Using VASP at the r2SCAN level, the effective hole mass, mean nearest-neighbour distance, effective electron mass and minimum direct gap were obtained for 7 crystals of space group P4/mmm. They are listed below.

| crystal | hole mass (mₑ) | mean nearest-neighbour distance (Å) | electron mass (mₑ) | minimum direct gap (eV) |
|---|---|---|---|---|
| SrCa2AsN | 0.232 | 2.6165 | 0.20 | 0.65 |
| CaTaNO2 | 0.308 | 2.1587 | 0.40 | 0.86 |
| Li5GaTeN2 | 0.674 | 2.1062 | 0.26 | 0.95 |
| Zr3SiO8 | 1.047 | 2.1417 | 0.34 | 1.22 |
| ScAl2InN4 | 0.488 | 2.1501 | 0.33 | 1.47 |
| ZrTiSn2O6 | 0.387 | 2.1500 | 0.26 | 1.94 |
| Ca2TaAlO6 | 1.213 | 2.0368 | 0.42 | 2.66 |

At 2.6165 Å, the mean nearest-neighbour distance of SrCa2AsN is the largest in the table. That of Ca2TaAlO6, 2.0368 Å, is the smallest. Crystals with a larger effective hole mass mostly have a smaller mean nearest-neighbour distance. Compare Zr3SiO8 with Li5GaTeN2: the effective hole mass is 1.047 mₑ and 0.674 mₑ respectively, so Zr3SiO8 has the larger effective hole mass, yet its mean nearest-neighbour distance is larger (2.1417 Å against 2.1062 Å).